The table below lists the substitution energy, change in volume per atom and distance to the site's neighbours of 11 gallium-doped crystals, and every value in it was calculated with PBEsol in VASP.

| crystal | crystal structure | defect | substitution energy (eV) | change in volume (%) | mean distance to neighbours (Å) |
|---|---|---|---|---|---|
| PbO2 | P4_2/mnm | Ga-doped, cell of 24 atoms | −0.48 | −3.21 | 2.021 |
| ZnCuAgSiTe4 | I-4 | Ga-doped, cell of 32 atoms | −0.72 | 0.25 | 2.626 |
| Hf3Si3N8 | C2 | Ga-doped, cell of 28 atoms | 2.08 | 2.18 | 2.031 |
| AlInP2 | P-4m2 | Ga-doped, cell of 32 atoms | 0.40 | −0.03 | 2.381 |
| Si3Ge3N8 | P3 | Ga-doped, cell of 28 atoms | 1.25 | 0.79 | 1.890 |
| MgZn2CdO4 | Amm2 | Ga-doped, cell of 32 atoms | −1.84 | −1.83 | 1.880 |
| Ti3Sn | P6_3/mmc | Ga-doped, cell of 24 atoms | 0.10 | −1.47 | 2.842 |
| HfSnS4 | Imma | Ga-doped, cell of 24 atoms | 0.55 | −2.44 | 2.495 |
| GeSn3O8 | Immm | Ga-doped, cell of 24 atoms | 1.51 | −1.63 | 2.007 |
| Sc3Al2N5 | R-3m | Ga-doped, cell of 40 atoms | 2.27 | 0.56 | 2.137 |
| CsRbSCl6 | F-43m | Ga-doped, cell of 36 atoms | −2.66 | −0.44 | 2.377 |

Of all the crystals listed, Ga-doped Ti3Sn has the largest distance to the site's neighbours (2.842 Å) and Ga-doped MgZn2CdO4 the smallest (1.880 Å). If we compare the substitution energy with the distance to the site's neighbours, no clear pattern appears in these data. It can also help to split the table into groups. The 3 crystals that contain oxygen have a mean distance to the site's neighbours of 1.969 Å, while the rest have a mean of 2.347 Å. The defect energies shown are for neutral defects, with atoms exchanged with the pure elements.